CP2K calculations with PBE give the formation energy, lattice parameter a, Poisson's ratio and shear modulus of the 12 crystals with the cubic perovskite structure listed here.

```json
[
  {"crystal": "PbTiO3", "formation energy (eV/atom)": -2.28, "a (Å)": 3.98, "Poisson's ratio": 0.27, "shear modulus (GPa)": 92},
  {"crystal": "SrSnO3", "formation energy (eV/atom)": -2.03, "a (Å)": 4.13, "Poisson's ratio": 0.22, "shear modulus (GPa)": 86},
  {"crystal": "CaZrO3", "formation energy (eV/atom)": -3.13, "a (Å)": 4.14, "Poisson's ratio": 0.27, "shear modulus (GPa)": 85},
  {"crystal": "HfGeO3", "formation energy (eV/atom)": -2.24, "a (Å)": 4.08, "Poisson's ratio": 0.30, "shear modulus (GPa)": 79},
  {"crystal": "GeSnO3", "formation energy (eV/atom)": -0.85, "a (Å)": 4.07, "Poisson's ratio": 0.28, "shear modulus (GPa)": 73},
  {"crystal": "ZrGeO3", "formation energy (eV/atom)": -2.05, "a (Å)": 4.14, "Poisson's ratio": 0.31, "shear modulus (GPa)": 68},
  {"crystal": "LiSrH3", "formation energy (eV/atom)": -0.53, "a (Å)": 3.82, "Poisson's ratio": 0.09, "shear modulus (GPa)": 47},
  {"crystal": "SrHfS3", "formation energy (eV/atom)": -1.77, "a (Å)": 4.97, "Poisson's ratio": 0.28, "shear modulus (GPa)": 41},
  {"crystal": "BaLiH3", "formation energy (eV/atom)": -0.54, "a (Å)": 4.03, "Poisson's ratio": 0.11, "shear modulus (GPa)": 40},
  {"crystal": "CsHgCl3", "formation energy (eV/atom)": -1.24, "a (Å)": 5.41, "Poisson's ratio": 0.32, "shear modulus (GPa)": 11},
  {"crystal": "CsPbI3", "formation energy (eV/atom)": -1.18, "a (Å)": 6.44, "Poisson's ratio": 0.30, "shear modulus (GPa)": 7},
  {"crystal": "TlPbI3", "formation energy (eV/atom)": -0.68, "a (Å)": 6.38, "Poisson's ratio": 0.33, "shear modulus (GPa)": 6}
]
```

Crystals with a higher formation energy mostly have a lower shear modulus. The trend does not hold for LiSrH3 and CsPbI3: with a higher formation energy (-0.53 eV/atom against -1.18 eV/atom), LiSrH3 has a higher shear modulus (47 GPa against 7 GPa). The mean shear modulus is 80 GPa for the 6 crystals that contain oxygen and 25 GPa for all others. The shear modulus is highest for PbTiO3, at 92 GPa, and lowest for TlPbI3, at 6 GPa.